## A comparison of crystals that contain oxygen by band gaps

I used PySCF with revPBE to calculate the band gaps for 11 crystals that contain oxygen. The table gives the values I obtained. The crystal structures used here had already been relaxed with PBEsol. Unlike the other columns, the mean atomic mass comes from the formula and not from the calculations.

| crystal | structure | mean atomic mass (u) | band gap (eV) |
|---|---|---|---|
| SiO2 | I-42d | 20 | 6.6 |
| SiO2 | P3_121 | 20 | 6.4 |
| SiO2 | rutile | 20 | 5.3 |
| SrZrO3 | cubic perovskite | 45 | 3.4 |
| NbAlO4 | P-4m2 | 31 | 2.2 |
| SnO2 | P3_221 | 50 | 1.9 |
| KLaTi2O6 | P4/mmm | 37 | 1.9 |
| LaCuSeO | P4/nmm | 74 | 1.8 |
| LuNbO4 | P-4m2 | 55 | 1.3 |
| CeO | rock salt | 78 | 0.0 |
| ZrO | rock salt | 54 | 0.0 |

The 3 crystals that contain silicon have a mean band gap of 6.1 eV, while the others have a mean of 1.6 eV. In general I found that a higher mean atomic mass goes together with a smaller band gap, but not in every case. For LaCuSeO and ZrO, the relation is reversed. The mean atomic mass of LaCuSeO is higher (74 u against 54 u), but its band gap is larger (1.8 eV against 0.0 eV). As is usual for revPBE, the calculated band gaps are expected to be smaller than measured ones.